For 10 films that contain cadmium, the table gives the work function and density of states near the Fermi level. These are calculated values, obtained with LDA in CP2K 2026.2.

| crystal | crystal structure | film | work function (eV) | DOS within 0.2 eV of the Fermi level (states/eV per atom) |
|---|---|---|---|---|
| Zr5Ga9Cd6(100) | – | 10 Å, Cd at the surface | 4.4 | 0.6 |
| CdNiSnPb(10-10) | – | 7 Å, Pb at the surface | 4.2 | 0.7 |
| Cd2SeS(110) | P4/mmm | 8.3 Å | 5.3 | 0.2 |
| CdO(001) | rock salt | 4.7 Å | 5.3 | 0.1 |
| La3Cd4Hg2(11-20) | – | 8 Å, Cd at the surface | 4.0 | 0.9 |
| CdNiGeSn(10-10) | – | 7 Å, Ge at the surface | 4.4 | 0.5 |
| CdSnAs2(11-20) | R-3m | 8.0 Å | 4.8 | 0.4 |
| CdNiSn2(10-10) | – | 7 Å, Sn at the surface | 4.4 | 0.6 |
| GaCdNiSn(10-10) | – | 7 Å, Ga at the surface | 4.3 | 0.4 |
| CdSnTe2(11-20) | R-3m | 6.5 Å | 4.8 | 0.3 |

The work function mostly runs against the density of states near the Fermi level. Crystals whose density of states near the Fermi level is higher generally show a smaller work function. Zr5Ga9Cd6(100) runs against this trend. Its density of states near the Fermi level is higher than that of GaCdNiSn(10-10) (0.6 states/eV per atom against 0.4 states/eV per atom), yet its work function is larger (4.4 eV against 4.3 eV). Among these crystals, 4 contain nickel. Their mean work function is 4.3 eV, while the rest have a mean work function of 4.8 eV.